We run UPET 0.3.1 with PET-OMat-S on 9 point defects in crystals that contain silicon and report their calculated distance to the site's neighbours and change in volume per atom in the table.

```
crystal      crystal structure                      defect  mean distance to neighbours (Å)  change in volume (%)
Hf3Si3N8                    R3   S-doped, cell of 28 atoms                            2.261                  6.28
Si7C                        R3  As-doped, cell of 32 atoms                            2.459                  3.86
GeSiC2                   P-4m2  Bi-doped, cell of 32 atoms                            2.197                  2.91
In2Si2O7                  C2/m   H-doped, cell of 44 atoms                            1.548                  0.60
SiGe               zinc blende                    6.25% Ga                            2.453                  0.58
SiGe7                     P3m1  Al-doped, cell of 32 atoms                            2.470                  0.07
Si4Ge3                      Cm                     6.25% P                            2.411                 −0.28
Ti3NbSi2Ge2               Pmmm                      25% Al                            2.836                 −0.73
TiSi                      Pnma  Ni-doped, cell of 32 atoms                            2.567                 −0.92
```

A larger change in volume per atom tends to go with a smaller distance to the site's neighbours in this set. An exception is S-doped Hf3Si3N8, whose change in volume per atom of 6.28 % is larger than that of H-doped In2Si2O7 (0.60 %), while its distance to the site's neighbours, 2.261 Å, is larger than that of H-doped In2Si2O7, 1.548 Å. Ti3NbSi2Ge2 with 25% Al shows the largest distance to the site's neighbours in the table (2.836 Å), while H-doped In2Si2O7 shows the smallest (1.548 Å).